Results for crystals of two elements: densities of states near the Fermi level

We calculated the densities of states near the Fermi level of 10 crystals of two elements with PBEsol, using VASP. The values are collected below. Unlike the other columns, the mean atomic mass needs no calculation and follows from the formula.

```
crystal  structure  mean atomic mass (u)  DOS within 0.2 eV of the Fermi level (states/eV per atom)
AlCu          Pmmn                 45.26                                                       0.25
ScAs      P6_3/mmc                 59.94                                                       0.07
TiGe     CsCl type                 60.25                                                       1.57
TiMo3         P2/m                 83.93                                                       0.79
InAs     NiAs type                 94.87                                                       0.40
Ga2Te3        R-3m                104.45                                                       0.35
PdSn          R-3m                112.56                                                       0.55
GaPb     NiAs type                138.46                                                       0.40
InAu       WC type                155.89                                                       0.38
W3Mo          Immm                161.87                                                       0.49
```

TiGe has the highest density of states near the Fermi level, at 1.57 states/eV per atom. ScAs has the lowest, at 0.07 states/eV per atom. Knowing the density of states near the Fermi level of a crystal in this table says little about its mean atomic mass.